**Effective hole mass and minimum direct gap of crystals that contain boron**

Here are 6 crystals that contain boron together with their effective hole mass and minimum direct gap. These values are calculated, not measured: the method is WC, and the program is Quantum ESPRESSO. Before these calculations, the crystal structures had been relaxed with PBE. The mean atomic mass needs no calculation of the electronic structure. The formula is enough to give it.

\begin{tabular}{lrrr}
\hline
crystal & hole mass (mₑ) & mean atomic mass (u) & minimum direct gap (eV) \\
\hline
AlGaBN3 & 0.66 & 24.92 & 3.104 \\
Sc2Al3BN6 & 1.35 & 22.14 & 2.181 \\
AlInBN3 & 0.53 & 32.44 & 0.800 \\
B2PN & 0.32 & 16.65 & 0.860 \\
AlB2AsP2 & 0.34 & 30.91 & 1.422 \\
Y2Al3BN6 & 0.91 & 29.47 & 1.680 \\
\hline
\end{tabular}

- Comparing the columns, crystals with a larger minimum direct gap mostly have a larger effective hole mass as well.
- Compare AlGaBN3 and Sc2Al3BN6. AlGaBN3 has the larger minimum direct gap, 3.104 eV against 2.181 eV. But its effective hole mass, 0.66 mₑ, is smaller than the 1.35 mₑ of Sc2Al3BN6.
- Reading down the minimum direct gap column, AlGaBN3 has the largest value at 3.104 eV, and AlInBN3 has the smallest at 0.800 eV.